For 10 crystals of two elements we calculated the bulk modulus and elastic constant C11 with PBE, using VASP, and the results are collected in the following table.

```
crystal              bulk modulus (GPa)  C11 (GPa)
CeB6 (Pm-3m)                     170.97        483
RuS2 (Pa-3)                      173.31        403
NiPd (P4/mmm)                    176.41        266
IrSb3 (Im-3)                      98.22        195
Ta3Al5 (P4/mmm)                  141.29        193
Si5Ge (P3m1)                      84.08        173
Cd3Mo (Cu3Au type)               103.44        141
YIn3 (Cu3Au type)                 53.95         85
Na2S (antifluorite)               28.15         54
Na3Sb (P6_3/mmc)                  19.65         41
```

Crystals with a higher bulk modulus mostly have a higher elastic constant C11 as well. Not every pair fits. NiPd has a bulk modulus of 176.41 GPa and CeB6 one of 170.97 GPa, so the bulk modulus of NiPd is higher, but the elastic constant C11 of NiPd is lower: 266 GPa, compared with 483 GPa for CeB6. NiPd has the highest bulk modulus here, 176.41 GPa, while Na3Sb has the lowest bulk modulus, 19.65 GPa.